Band gaps of crystals that contain gallium

Below are 13 crystals that contain gallium with their band gaps. The values come from r2SCAN calculations run in VASP 6.6.1. The structures were relaxed with a different method, PBEsol, before these calculations. The mean atomic mass is not a calculated result. It follows from the chemical formula.

```
crystal       structure  band gap (eV)  mean atomic mass (u)
LuGaO3             Imm2           4.09                 58.54
ScAl2GaN4         P-42m           3.52                 28.08
GaIn2P3            Imm2           1.35                 65.38
GaPb2SbO6        P4/mmm           1.23                 70.19
Al2Ga6As7P         P3m1           1.10                 64.23
Ti2GaCuO6            R3           1.08                 32.50
GaInN2            P-6m2           0.29                 53.14
Ga3Bi2P           I-4m2           0.00                109.68
Ga4SbAsP4           R3m           0.00                 59.95
Ga2InSb2As        I-4m2           0.00                 95.45
GaBi        zinc blende           0.00                139.35
CeGa2Ni2         I4/mmm           0.00                 79.39
Ga4CdNiBi4         C222           0.00                128.59
```

The mean atomic mass mostly runs against the band gap. A larger band gap usually comes with a lower mean atomic mass. Not every crystal fits. GaIn2P3 has the larger band gap (1.35 eV, against 0.29 eV for GaInN2) but the higher mean atomic mass (65.38 u, against 53.14 u). GaPb2SbO6 and Ga4SbAsP4 form a further exception. For GaPb2SbO6 the band gap is 1.23 eV and for Ga4SbAsP4 it is 0.00 eV, so GaPb2SbO6 has the larger band gap. Even so, the mean atomic mass of GaPb2SbO6, 70.19 u, is higher than that of Ga4SbAsP4, 59.95 u. Crystals that contain oxygen, 3 in all, average 2.13 eV in band gap, against 0.63 eV for the rest.